For 16 films with (0001) faces we calculated the minimum direct gap and electron affinity with HSE06@PBE in GPAW. The values are set out in the following table. The crystal structures were relaxed beforehand with PBEsol.

```
crystal         crystal structure              film  minimum direct gap (eV)  electron affinity (eV)
SiSn(0001)               P6_3/mmc  20.7 Å, H-capped                     0.95                   3.797
CaMg2Bi2(0001)              P-3m1            22.8 Å                     1.24                   2.754
Al2O3(0001)                  R-3c            13.0 Å                     6.58                   1.330
Bi2O3(0001)                  R-3c             6.9 Å                     3.24                   1.698
C(0001)                  P6_3/mmc  10.4 Å, H-capped                     3.12                   0.692
GaInO3(0001)                  R-3            14.1 Å                     3.30                   4.168
Rb3Sb(0001)              P6_3/mmc            16.7 Å                     0.91                   1.730
In2S3(0001)                  R-3c            11.7 Å                     1.70                   5.705
GeO2(0001)                 P3_121             5.7 Å                     3.90                   5.679
Mg2Pt3O8(0001)               R-3m             4.8 Å                     3.41                   2.315
Ga2Se3(0001)               P6_122             9.6 Å                     2.10                   4.235
SnO2(0001)                 P3_121            12.5 Å                     3.14                   5.536
Sn3N4(0001)                P6_3/m             6.9 Å                     0.82                   5.201
Ga2O3(0001)                  R-3c            13.5 Å                     4.56                   3.699
SiGe(0001)                   R-3m   6.4 Å, H-capped                     2.16                   2.992
In2O3(0001)                  R-3c             4.9 Å                     2.66                   4.122
```

Al2O3(0001) shows the largest minimum direct gap in the table, at 6.58 eV, whilst Sn3N4(0001) shows the smallest, at 0.82 eV. The electron affinity shows no clear dependence on the minimum direct gap in these results. Although the minimum direct gap of Bi2O3(0001) (3.24 eV) is close to that of GaInO3(0001) (3.30 eV), their electron affinities differ markedly: 1.698 eV against 4.168 eV.